The calculations cover 12 crystals that contain carbon. They were run with LDA in CP2K. The table collects the resulting mean nearest-neighbour distance, density and formation energy. Note the difference in origin: the mean atomic mass is set by the formula, while the other values are calculated.

| crystal | structure | mean nearest-neighbour distance (Å) | density (g/cm³) | formation energy (eV/atom) | mean atomic mass (u) |
|---|---|---|---|---|---|
| SiC | Cmmm | 1.61 | 2.37 | 0.360 | 20.05 |
| Si9C | I-4 | 2.11 | 2.57 | 0.058 | 26.48 |
| Ti4CN3 | C2/m | 2.09 | 5.53 | −1.960 | 30.69 |
| GeSiC2 | P3m1 | 1.89 | 4.82 | 0.075 | 31.18 |
| SnCO4 | P4/nbm | 1.54 | 6.48 | −1.225 | 32.45 |
| ZrTiC2 | C2/m | 2.19 | 6.11 | −0.862 | 40.78 |
| Si5Ge3PbC3 | Cm | 2.04 | 5.22 | 0.397 | 50.13 |
| Sn3C5 | P-43m | 1.83 | 7.01 | 1.216 | 52.02 |
| Sb6C5O5 | Cm | 1.98 | 6.45 | 0.326 | 54.41 |
| Si3Ge8Sn6C3 | Pm | 2.26 | 5.62 | 0.462 | 70.68 |
| Zr2InC | P6_3/mmc | 2.48 | 7.34 | −0.805 | 77.32 |
| Tl4C3 | R-3m | 2.30 | 10.82 | 1.659 | 121.94 |

Of all crystals in the table, Tl4C3 has the highest density, at 10.82 g/cm³. The lowest density belongs to SiC, at 2.37 g/cm³. The density and the mean atomic mass tend to go together. A higher density mostly comes with a higher mean atomic mass. Compare SnCO4 with Si3Ge8Sn6C3. The density of SnCO4 is higher, 6.48 g/cm³ against 5.62 g/cm³. But the mean atomic mass of SnCO4 is lower, 32.45 u against 70.68 u. The less dense crystal here is Si3Ge8Sn6C3. This holds although its atoms are heavier. Its volume per atom is 20.9 Å³. For SnCO4, the volume per atom is only 8.3 Å³. The extra room more than cancels the extra mass. The mean density is 4.12 g/cm³ for the 5 crystals that contain silicon. It is 7.11 g/cm³ for the others.

With LDA, calculated volumes usually fall a little short of measured ones. The densities are then a little too high.